**Density of states near the Fermi level and Fermi velocity computed for crystals that contain aluminium**

The density of states near the Fermi level and Fermi velocity given here for 8 crystals that contain aluminium are results of PBE calculations carried out with GPAW. Structures relaxed beforehand with PBEsol were used. Values of the mean atomic mass derive from the formula rather than from the calculations.

| crystal | structure | DOS within 0.2 eV of the Fermi level (states/eV per atom) | mean atomic mass (u) | mean Fermi velocity (×10⁵ m/s) |
|---|---|---|---|---|
| AlGaPN | R3m | 0.15 | 35 | 5.3 |
| Al3Cu | C2/m | 0.35 | 36 | 11.0 |
| AlCuPt | I4mm | 0.36 | 95 | 8.5 |
| NbAl | I4_1/amd | 0.54 | 60 | 4.3 |
| AlIrMo2 | P4/mmm | 0.69 | 103 | 2.7 |
| V2ZnAl | P4/mmm | 0.73 | 49 | 2.8 |
| AlCo3 | P-6m2 | 0.75 | 51 | 3.1 |
| AlCoNiRe | P4mm | 0.78 | 83 | 2.7 |

A tendency is seen for the Fermi velocity to be lower in crystals whose density of states near the Fermi level is higher. An exception is AlCo3: its density of states near the Fermi level is higher than that of AlIrMo2 (0.75 states/eV per atom against 0.69 states/eV per atom), yet its Fermi velocity is higher (3.1 ×10⁵ m/s against 2.7 ×10⁵ m/s).